### The maximum atomic spin moment and maximum gap near the Fermi level of bismuth-doped crystals that contain oxygen

This section treats 19 bismuth-doped crystals that contain oxygen. The table gives their maximum atomic spin moment and maximum gap near the Fermi level, each computed with r2SCAN in VASP 6.6.1.

| crystal | crystal structure | defect | max. spin moment of an atom (μB) | max. gap near the Fermi level (eV) |
|---|---|---|---|---|
| SiSn6O8 | F-43m | Bi-doped, cell of 30 atoms | 0.318 | 0.399 |
| Ta2VO6 | P4_2/mnm | Bi-doped, cell of 36 atoms | 2.248 | 0.461 |
| HfVO4 | Pmn2_1 | Bi-doped, cell of 24 atoms | 1.031 | 0.644 |
| CdSnO3 | R-3 | Bi-doped, cell of 40 atoms | 0.140 | 0.813 |
| TiSnO3 | P4mm | Bi-doped, cell of 30 atoms | 0.219 | 1.286 |
| TiZnO3 | R-3 | Bi-doped, cell of 40 atoms | 0.155 | 1.553 |
| MgZn2CdO4 | R3m | Bi-doped, cell of 32 atoms | 0.064 | 1.576 |
| Mg2TiSiO6 | R3 | Bi-doped, cell of 40 atoms | 0.143 | 1.594 |
| Zr3TiO8 | P-43m | Bi-doped, cell of 48 atoms | 0.185 | 1.634 |
| CaSnO3 | R-3 | Bi-doped, cell of 40 atoms | 0.164 | 1.690 |
| BaZr2SnO6 | Pmm2 | Bi-doped, cell of 40 atoms | 0.368 | 2.086 |
| HfSiN2O | P2_1 | Bi-doped, cell of 30 atoms | 0.282 | 2.120 |
| Zr2HfTiO8 | I-4 | Bi-doped, cell of 48 atoms | 0.176 | 2.336 |
| Sn2O3 | – | Bi-doped, sheet, cell of 30 atoms | 0.189 | 2.387 |
| Mg2HfGeO6 | R3 | Bi-doped, cell of 40 atoms | 0.179 | 2.529 |
| YScSi2O7 | C2 | Bi-doped, cell of 33 atoms | 0.329 | 2.924 |
| Si2GeO6 | C2 | Bi-doped, cell of 36 atoms | 0.308 | 3.711 |
| CaWO4 | I4_1/a | Bi-doped, cell of 48 atoms | 0.295 | 3.892 |
| SiO2 | P3_221 | Bi-doped, cell of 27 atoms | 0.307 | 4.367 |

Bi-doped SiO2 shows the largest maximum gap near the Fermi level in the table (4.367 eV), while Bi-doped SiSn6O8 shows the smallest (0.399 eV). The maximum gap near the Fermi level does not follow the maximum atomic spin moment in any evident way here.